### Table of density, mean nearest-neighbour distance and formation energy for crystals that contain iridium

This table lists the density, mean nearest-neighbour distance and formation energy of 14 crystals that contain iridium, as calculated with PBEsol in VASP 6.6.1. The mean atomic mass is not a calculated result but follows from the formula.

| crystal | density (g/cm³) | mean atomic mass (u) | mean nearest-neighbour distance (Å) | formation energy (eV/atom) |
|---|---|---|---|---|
| LaIr5 (P6/mmm) | 17.39 | 183.3 | 2.7101 | -0.23 |
| SmScIr4 (F-43m) | 15.56 | 160.7 | 2.7780 | -0.64 |
| PdIr (P-3m1) | 17.28 | 149.3 | 2.7011 | 0.07 |
| RhIr (P-3m1) | 17.68 | 147.6 | 2.6782 | 0.06 |
| GaIr2Ge (P2_1/c) | 14.76 | 131.7 | 2.4989 | -0.32 |
| Ir4SiGe3 (Pm) | 13.96 | 126.9 | 2.4579 | -0.43 |
| EuIrGe3 (I4mm) | 9.69 | 112.4 | 2.5652 | -0.67 |
| Al4Pt3Ir (Pm) | 12.32 | 110.7 | 2.5199 | -0.87 |
| Ga12CoIr3 (Amm2) | 9.11 | 92.0 | 2.4089 | -0.34 |
| Mn3Ir (P6_3/mmc) | 13.14 | 89.3 | 2.4350 | -0.21 |
| Ga6CuIr (P-6m2) | 8.74 | 84.3 | 2.5317 | -0.10 |
| Ni6IrRuSi6Ge2 (R3) | 8.33 | 60.0 | 2.3858 | -0.50 |
| TiIrSi4 (Amm2) | 7.17 | 58.7 | 2.5331 | -0.38 |
| CoNi6IrSi8 (Pm) | 7.10 | 51.7 | 2.2782 | -0.62 |

The highest density in the table belongs to RhIr (17.68 g/cm³), the lowest to CoNi6IrSi8 (7.10 g/cm³). Where the mean atomic mass is higher, the density tends to be higher too. Not every pair follows this. For SmScIr4, the mean atomic mass is higher than for RhIr (160.7 u against 147.6 u), but the density is lower (15.56 g/cm³ against 17.68 g/cm³). SmScIr4 has heavier atoms than RhIr, yet it is less dense. The reason is the volume per atom, 17.2 Å³ for SmScIr4 against 13.9 Å³ for RhIr, since density equals mean atomic mass over volume per atom. A further exception is EuIrGe3: its mean atomic mass of 112.4 u is higher than the 89.3 u of Mn3Ir, yet its density, 9.69 g/cm³, is lower than that of Mn3Ir (13.14 g/cm³). Density is the mean atomic mass divided by the volume per atom. For EuIrGe3, a volume per atom of 19.3 Å³ against 11.3 Å³ for Mn3Ir more than offsets its heavier atoms, which is why EuIrGe3 is the less dense crystal. Averaged over the 4 crystals that contain silicon, the density is 9.14 g/cm³. For the rest it is 13.57 g/cm³.